We calculated the elastic constant C13 and volume per atom of 11 crystals of three elements with PET-OMat-S, using UPET, and list them in the following table.

```
crystal   structure  C13 (GPa)  volume per atom (Å³)
CoWAs        P4/nmm        156                13.724
MnFe3Pt4     I4/mmm        152                14.207
Ta3Nb5P8       P3m1        131                16.110
AlCuPt2        P3m1        112                14.515
Mn3RuSe8        R-3         83                16.798
LaNi2Si3     P6/mmm         69                15.147
Cu4GeTe5       R-3m         53                21.622
LaHS         P4/nmm         53                17.988
Cd5Te2S3      I-4m2         38                29.912
Ba2EuSi6      P-3m1         33                23.991
EuGeP2         P3m1         31                27.652
```

The elastic constant C13 is highest for CoWAs, at 156 GPa, and lowest for EuGeP2, at 31 GPa. The volume per atom is usually smaller where the elastic constant C13 is higher. Ta3Nb5P8 runs against this trend: its elastic constant C13 is higher than that of AlCuPt2 (131 GPa against 112 GPa), yet its volume per atom is larger (16.110 Å³ against 14.515 Å³).